# Crystals of 5 elements compared by mean nearest-neighbour distance and band gap

Calculations with SCAN in VASP provided the mean nearest-neighbour distance and band gap of 12 crystals of 5 elements, which are summarized in the table below. The mean atomic mass listed in the table is not a calculated result. It follows directly from the chemical formula.

```
crystal        structure  mean nearest-neighbour distance (Å)  mean atomic mass (u)  band gap (eV)
Al3B3SbP2N3         P31m                                1.797                  28.3          0.929
K2ZrAlBO6            R3m                                1.808                  27.6          4.236
RbZn2BCl2O3          R32                                1.906                  38.4          4.305
Al3Ga2InP2N4          Cm                                2.019                  37.8          0.212
BaSrZrSnO6           I-4                                2.199                  53.1          4.742
BaSrZrHfO6          P2/m                                2.210                  59.1          3.893
BaSrHfSnO6         F-43m                                2.222                  61.8          4.830
BaSrHfPbO6         F-43m                                2.237                  70.7          2.918
AlGaIn2As2P2          Pm                                2.451                  67.3          0.659
LiY3TeSeS3           P-6                                2.521                  64.0          1.917
Ti2Al2NiCu2Pt      P-4m2                                2.567                  66.3          0.000
Sr2Pd4BiAsP2        Amm2                                2.645                  94.7          0.000
```

When the crystals are compared pairwise, the one with the higher mean atomic mass mostly has the larger mean nearest-neighbour distance too. Against this trend, BaSrHfPbO6 has a higher mean atomic mass than LiY3TeSeS3 (70.7 u versus 64.0 u), and still the mean nearest-neighbour distance of BaSrHfPbO6 is smaller: 2.237 Å against 2.521 Å. Of all entries, Al3B3SbP2N3 shows the smallest mean nearest-neighbour distance, 1.797 Å, and Sr2Pd4BiAsP2 the largest, 2.645 Å.